Calculated change in volume per atom and substitution energy for 6 point defects in crystals that contain bismuth are tabulated here. Method: PBEsol, program: VASP.

| crystal | crystal structure | defect | change in volume (%) | substitution energy (eV) |
|---|---|---|---|---|
| YNiBi | half-Heusler | Se-doped, cell of 24 atoms | -1.5 | -0.078 |
| ZnSnBi2O6 | R3 | As-doped, cell of 40 atoms | 0.7 | 0.605 |
| Li2Mg2BiAs | P-4m2 | In-doped, cell of 24 atoms | 1.9 | 1.289 |
| CaMg2Bi2 | P-3m1 | Te-doped, cell of 30 atoms | 0.1 | -0.261 |
| GdPtBi | half-Heusler | Sn-doped, cell of 24 atoms | -0.4 | -0.105 |
| K2Hg2BiSb | P-6m2 | In-doped, cell of 24 atoms | 0.4 | 0.575 |

Crystals with a higher substitution energy mostly have a larger change in volume per atom. Se-doped YNiBi and Te-doped CaMg2Bi2 run against this: Se-doped YNiBi has the higher substitution energy (-0.078 eV against -0.261 eV), yet its change in volume per atom is smaller, -1.5 % against 0.1 %. The substitution energy spans -0.261 eV (Te-doped CaMg2Bi2) to 1.289 eV (In-doped Li2Mg2BiAs).

Defects are neutral, and their energies are for atoms exchanged with the pure elements.